Computed maximum gap near the Fermi level and maximum atomic spin moment of point defects in crystals that contain nitrogen

Each row is one of 8 point defects in crystals that contain nitrogen. The columns hold maximum gap near the Fermi level and maximum atomic spin moment. The values come from PBEsol calculations run in Quantum ESPRESSO. Before these calculations, all structures had been relaxed with PBE.

| crystal | crystal structure | defect | max. gap near the Fermi level (eV) | max. spin moment of an atom (μB) |
|---|---|---|---|---|
| Si5GeN8 | I-4 | Si vacancy (site 2 of 2), cell of 27 atoms | 2.8 | 0.5 |
| Si3Ge3N8 | Pm | 12.5% C | 1.7 | 0.4 |
| V3Sb3N8 | R3 | Ge-doped, cell of 28 atoms | 1.0 | 0.1 |
| KLiHfN2 | P-4m2 | Hf vacancy, cell of 29 atoms | 1.7 | 0.4 |
| Si3N4 | I-43d | Si vacancy, cell of 27 atoms | 3.2 | 0.4 |
| AlN | wurtzite | N vacancy, cell of 35 atoms | 2.7 | 0.0 |
| Ge2SiN4 | Cc | Ge vacancy (site 1 of 2), cell of 27 atoms | 1.6 | 0.5 |
| Si2N2O | Cmc2_1 | B-doped, cell of 30 atoms | 4.7 | 0.2 |

No clear trend links maximum gap near the Fermi level and maximum atomic spin moment in these data. For the 3 crystals that contain germanium, the maximum atomic spin moment averages 0.5 μB. For all others it averages 0.2 μB.